**Crystals of space group P31m that contain phosphorus: band gap and volume per atom**

Listed below are the band gap and volume per atom of 8 crystals of space group P31m that contain phosphorus, as calculated with r2SCAN in the unnamed code. Of the listed quantities, only the mean atomic mass is not a calculated result, since the formula fixes it. These results say nothing about whether each crystal can be made. A number of them exist only on paper.

| crystal | band gap (eV) | mean atomic mass (u) | volume per atom (Å³) |
|---|---|---|---|
| Al6PN5 | 3.856 | 21.9 | 11.69 |
| B6SbP5 | 1.235 | 28.5 | 12.58 |
| Al3In3SbAs3P2 | 1.203 | 69.5 | 25.63 |
| Al6Sb3As2P | 0.781 | 59.0 | 25.61 |
| Al6Sb3AsP2 | 0.769 | 55.3 | 25.16 |
| In6SbAs3P2 | 0.376 | 91.4 | 28.52 |
| Ga6Sb3AsP2 | 0.000 | 76.7 | 24.84 |
| In6Sb3AsP2 | 0.000 | 99.3 | 30.80 |

For the crystals that contain aluminium, 4 in number, the mean band gap is 1.652 eV. The rest come to 0.403 eV. A larger band gap usually comes with a lower mean atomic mass in this table, with some exceptions. For Al3In3SbAs3P2 and Al6Sb3AsP2 the tendency is reversed: band gap 1.203 eV against 0.769 eV, mean atomic mass 69.5 u against 55.3 u, so Al3In3SbAs3P2 has the larger band gap but the higher mean atomic mass.